Calculated density, formation energy and volume per atom are given here for 9 crystals that contain titanium. The method is PBEsol, and the program is Quantum ESPRESSO. The column of mean atomic mass needs no calculation. The formula fixes it.

| crystal | structure | density (g/cm³) | formation energy (eV/atom) | volume per atom (Å³) | mean atomic mass (u) |
|---|---|---|---|---|---|
| TiNbSe4 | Cmmm | 5.7 | -0.836 | 22.3 | 76.1 |
| TiPt | CsCl type | 13.1 | -0.783 | 15.5 | 121.5 |
| TiPdGe | P-62m | 8.2 | -0.755 | 15.2 | 75.6 |
| TiNbRh4 | F-43m | 10.1 | -0.259 | 15.1 | 92.1 |
| TiCoGe | P31m | 7.5 | -0.657 | 13.2 | 59.8 |
| Ti3NbAl2N2 | P3m1 | 5.0 | -1.202 | 13.1 | 39.8 |
| Ti4AlSiC2 | Pm | 4.3 | -0.658 | 13.1 | 33.8 |
| LaTiO3 | Pnma | 6.5 | -3.343 | 12.1 | 47.0 |
| Ti2NbW3N6 | P3m1 | 11.5 | -0.998 | 9.9 | 68.7 |

The mean atomic mass and the volume per atom tend to rise together in this table. The tendency fails for Ti2NbW3N6 and Ti3NbAl2N2. The mean atomic mass is 68.7 u for Ti2NbW3N6 and 39.8 u for Ti3NbAl2N2. The volume per atom is 9.9 Å³ for Ti2NbW3N6 and 13.1 Å³ for Ti3NbAl2N2, so that of Ti2NbW3N6 is smaller.

The mean atomic mass hardly separates TiNbSe4 (76.1 u) from TiPdGe (75.6 u). The volume per atom does, at 22.3 Å³ against 15.2 Å³. The volume per atom ranges from 9.9 Å³ for Ti2NbW3N6 to 22.3 Å³ for TiNbSe4.